## Maximum zone-centre phonon frequency without LO shift, elastic constant C13 and mean nearest-neighbour distance across a set of crystals of space group R3m

For 7 crystals of space group R3m, we calculated the maximum zone-centre phonon frequency without LO shift, elastic constant C13 and mean nearest-neighbour distance with PBEsol, running VASP. Here is what came out.

| crystal | max. phonon at Γ, no LO shift (cm⁻¹) | C13 (GPa) | mean nearest-neighbour distance (Å) |
|---|---|---|---|
| Al3Ga2AsP4 | 453 | 42.6 | 2.37 |
| AlGa4P5 | 450 | 41.4 | 2.36 |
| AlGa3P4 | 446 | 41.9 | 2.36 |
| GaTlAsP | 331 | 32.4 | 2.44 |
| MgCd3SeS3 | 328 | 41.6 | 2.50 |
| Al4GaSb5 | 326 | 28.6 | 2.66 |
| Ga2SbAs | 250 | 29.1 | 2.50 |

Al3Ga2AsP4 comes out on top for elastic constant C13 with 42.6 GPa, while Al4GaSb5 sits at the bottom with 28.6 GPa. As a rough rule here, the higher the maximum zone-centre phonon frequency without LO shift, the higher the elastic constant C13.

The trend does not hold for AlGa4P5 compared with AlGa3P4. With 450 cm⁻¹ against 446 cm⁻¹, AlGa4P5 has the higher maximum zone-centre phonon frequency without LO shift, but its elastic constant C13 of 41.4 GPa is lower than that of AlGa3P4, which is 41.9 GPa. Splitting the table, we find a mean elastic constant C13 of 39.6 GPa for the 4 crystals that contain phosphorus and 33.1 GPa for the others.

Keep in mind that these results say nothing about whether every crystal here can actually be made. Some exist only on paper.